The table below lists bulk modulus and shear modulus for 11 crystals that contain gold. All values are calculated, using PBEsol in VASP.

| crystal | bulk modulus (GPa) | shear modulus (GPa) |
|---|---|---|
| FeAuPt2 (P4/mmm) | 229 | 77 |
| Ta3Au (Fm-3m) | 216 | 58 |
| AuPd3 (Cmmm) | 197 | 49 |
| YAuSn (half-Heusler) | 91 | 45 |
| In2Ni2Au (P3m1) | 128 | 43 |
| GaCoAgAu (P4mm) | 146 | 42 |
| Ca2AuP (Heusler) | 61 | 35 |
| AgAu (P4/mmm) | 147 | 35 |
| Ga2Au (CdI2 type) | 81 | 27 |
| KNa5Au2O2 (I4/mmm) | 32 | 19 |
| InAuTe2 (I-42d) | 50 | 16 |

FeAuPt2 has the highest shear modulus, at 77 GPa. InAuTe2 has the lowest, at 16 GPa. There is a rough trend. A higher shear modulus mostly comes with a higher bulk modulus. YAuSn and AgAu go against this. YAuSn has the higher shear modulus of the two (45 GPa against 35 GPa), but its bulk modulus is lower: 91 GPa against 147 GPa.